## Calculated change in volume per atom and substitution energy of iodine-doped crystals that contain tellurium

We look at 11 iodine-doped crystals that contain tellurium in this table. The columns hold the change in volume per atom and substitution energy. Every value was calculated with the unnamed plane-wave code using PBE+D3(BJ).

| crystal | crystal structure | defect | change in volume (%) | substitution energy (eV) |
|---|---|---|---|---|
| NaAlTe2 | Amm2 | I-doped, cell of 36 atoms | 1.0 | −0.237 |
| InSb3Te6 | R3m | I-doped, cell of 40 atoms | 1.1 | −0.216 |
| BiSb3Te6 | P1 | I-doped, cell of 30 atoms | 0.7 | −0.148 |
| CrSiTe3 | R-3 | I-doped, cell of 30 atoms | 0.1 | 0.159 |
| WTe2 | Pmn2_1 | I-doped, cell of 24 atoms | 0.9 | 0.295 |
| ZrHfTe2Se2 | P3m1 | I-doped, cell of 24 atoms | 1.4 | 0.305 |
| BiSb3Te5Se | R3m | I-doped, cell of 40 atoms | 1.5 | 0.519 |
| MnBi2Te2Se2 | Cm | I-doped, cell of 28 atoms | 3.0 | 0.523 |
| Mo4Te3Se2S3 | Cm | I-doped, cell of 24 atoms | −0.3 | 0.533 |
| Sc2TeSe | P3m1 | I-doped, cell of 36 atoms | 0.1 | 0.564 |
| GaInTeSe | R3m | I-doped, cell of 28 atoms | 1.1 | 0.622 |

Look at the change in volume per atom and substitution energy columns side by side. No clear trend appears in this set. We treat neutral defects only. Their energies assume the atoms come from, or go to, the pure elements.